Crystals that contain lutetium: calculated minimum direct gaps

The following table summarises calculated minimum direct gaps for 10 crystals that contain lutetium, obtained with TPSS in VASP. The crystal structures were not relaxed with the method used for the properties but, in a preceding step, with PBE. The mean atomic mass listed in the table is obtained from the formula, not from the calculations.

```
crystal,mean atomic mass (u),minimum direct gap (eV)
LuYAl2O6 (P-3m1),41.4,3.99
La3LuO6 (Pm),68.8,4.18
LaLuAl2O6 (R32),46.4,5.17
RbLuTeSe (Pmm2),116.8,1.99
KLuTeSe (Pmm2),105.2,2.12
CsLuTeSe (Pmm2),128.6,1.89
LuAlGa2O6 (Cm),43.7,2.99
LuTlTe2 (R-3m),158.6,1.64
LuAl2GaO6 (R3),39.5,4.31
Lu2Si2O7 (C2/m),47.1,5.07
```

The two ends of the range in minimum direct gap are marked by LaLuAl2O6, with 5.17 eV, and by LuTlTe2, with 1.64 eV. On the whole, the minimum direct gap runs against the mean atomic mass, with crystals of higher mean atomic mass mostly showing a smaller minimum direct gap. Comparing Lu2Si2O7 with LuYAl2O6 shows a departure from the tendency: Lu2Si2O7 has the higher mean atomic mass (47.1 u versus 41.4 u) but the larger minimum direct gap (5.07 eV versus 3.99 eV). Separating the table into the 4 crystals that contain tellurium and the rest gives mean values of the minimum direct gap of 1.91 eV and 4.29 eV respectively.